The table holds calculated density of states near the Fermi level, change in volume per atom and distance to the site's neighbours for 9 point defects in crystals that contain tungsten. The method was LDA, and the program was SIESTA 5.4.2.

| crystal | crystal structure | defect | DOS within 0.4 eV of the Fermi level (states/eV per atom) | change in volume (%) | mean distance to neighbours (Å) |
|---|---|---|---|---|---|
| VW2MoS8 | Pmm2 | Sb-doped, cell of 24 atoms | 0.37 | 4.0 | 2.55 |
| RuWO5 | Amm2 | 20% F | 0.32 | 3.0 | 2.08 |
| WN | WC type | 25% O, +0.8% biaxial strain in the (0001) plane | 0.47 | 1.8 | 2.27 |
| ZrWSb2Cl2 | P-6m2 | 25% Se | 0.59 | 1.6 | 2.60 |
| Ru3WO8 | R-3 | 6.25% F | 0.56 | 0.8 | 2.06 |
| NbW3S8 | Imm2 | 12.5% Cl | 0.02 | 0.7 | 2.45 |
| W4Te5S3 | Pm | 12.5% Ta | 0.35 | 0.5 | 2.72 |
| NbWSe2S2 | P-6m2 | 25% Br | 0.24 | 0.0 | 2.61 |
| WMoTe4 | P2_1/m | 6.25% Sb | 0.32 | −0.7 | 2.80 |

- The distance to the site's neighbours ranges from 2.06 Å for Ru3WO8 with 6.25% F to 2.80 Å for WMoTe4 with 6.25% Sb.
- As a rule, the distance to the site's neighbours is smaller in the crystals whose change in volume per atom is larger. The rule is not strict.
- The trend has exceptions. One is Sb-doped VW2MoS8. Its change in volume per atom is 4.0 %, above the 0.8 % of Ru3WO8 with 6.25% F. But its distance to the site's neighbours, 2.55 Å, is larger than the 2.06 Å of Ru3WO8 with 6.25% F.